The table below lists the substitution energy, change in volume per atom and density of states near the Fermi level of 11 point defects in crystals that contain cobalt, all calculated with PBEsol in the unnamed plane-wave code.

| crystal | crystal structure | defect | substitution energy (eV) | change in volume (%) | DOS within 0.4 eV of the Fermi level (states/eV per atom) |
|---|---|---|---|---|---|
| CoSi2 | fluorite | In-doped, cell of 24 atoms | 2.2 | 3.38 | 0.39 |
| MnCo2Si | Heusler | Sb-doped, cell of 32 atoms | 2.0 | 2.67 | 0.40 |
| Co | hcp | Sb-doped, cell of 36 atoms | 0.4 | 2.05 | 0.98 |
| TiCo2 | cubic Laves | Nb-doped, cell of 24 atoms | 0.5 | 0.56 | 1.41 |
| ZrCoF6 | Fm-3m | Ta-doped, cell of 32 atoms | 2.4 | 0.42 | 0.46 |
| TaCo3 | Cu3Au type | Mn-doped, cell of 32 atoms | 0.5 | 0.36 | 1.07 |
| AlCo2Si2 | P-3m1 | Fe-doped, cell of 45 atoms | 0.5 | 0.08 | 0.38 |
| NbAlCo2 | Heusler | Ge-doped, cell of 32 atoms | 0.6 | 0.03 | 0.56 |
| Co2CuBiO4 | C2/m | Mn-doped, cell of 32 atoms | -0.4 | -0.14 | 0.35 |
| Zr6In2Co | P-62m | Ta-doped, cell of 27 atoms | 0.9 | -0.91 | 1.09 |
| ZrCo2Si2 | I4/mmm | W-doped, cell of 25 atoms | 3.2 | -1.81 | 0.58 |

The change in volume per atom ranges from -1.81 % for W-doped ZrCo2Si2 up to 3.38 % for In-doped CoSi2. If we compare the change in volume per atom with the density of states near the Fermi level, no clear pattern emerges from these crystals. Among the crystals, 3 contain zirconium. Their mean change in volume per atom is -0.77 %, against 1.12 % for the others. In what follows the defects are neutral, and the energies assume that atoms are exchanged with the pure elements.